This table gives the maximum atomic spin moment and density of states near the Fermi level of 14 crystals that contain manganese. The values come from LDA calculations run in SIESTA 5.4.2. Before these calculations, all structures were relaxed with PBEsol. The mean atomic mass was taken from the formula, not from the calculations.

| crystal | max. spin moment of an atom (μB) | DOS within 0.2 eV of the Fermi level (states/eV per atom) | mean atomic mass (u) |
|---|---|---|---|
| Mn2CoNi4Pt (Pmm2) | 3.0 | 1.269 | 74.83 |
| Mn2ZnAl (P4/mmm) | 2.5 | 0.715 | 50.56 |
| Mn2CoIrGe2 (P-6m2) | 2.7 | 0.737 | 84.38 |
| Mn3PdN (Pm-3m) | 2.5 | 1.091 | 57.05 |
| Mn2Cu3 (C2/m) | 2.9 | 0.812 | 60.10 |
| Sr2MnBiO6 (Fm-3m) | 2.7 | 0.157 | 53.52 |
| MnFePdPt (Cmmm) | 3.4 | 1.064 | 103.07 |
| CaMn2AsP (I4mm) | 1.4 | 0.697 | 51.17 |
| MnNi3Pt4 (P4mm) | 3.2 | 1.532 | 126.42 |
| KMnFeAs2 (Cmme) | 1.7 | 0.703 | 59.95 |
| Mn6GePb (P-6m2) | 1.5 | 1.285 | 76.18 |
| Mn3CoNiPt (P4mm) | 3.6 | 0.784 | 79.59 |
| MnAu4 (I4/m) | 3.8 | 0.304 | 168.56 |
| MnFeNi4Pd2 (P4/mmm) | 3.3 | 0.757 | 69.80 |

The maximum atomic spin moment and the mean atomic mass tend to rise together. Where the maximum atomic spin moment is larger, the mean atomic mass is mostly higher too. Sr2MnBiO6 and Mn6GePb go against this tendency. Sr2MnBiO6 has the larger maximum atomic spin moment of the two (2.7 μB against 1.5 μB). Yet its mean atomic mass is lower (53.52 u against 76.18 u).

For the 4 crystals that contain platinum, the maximum atomic spin moment averages 3.3 μB. For all others it averages 2.5 μB. Among these crystals, the maximum atomic spin moment is largest for MnAu4 (3.8 μB). It is smallest for CaMn2AsP (1.4 μB).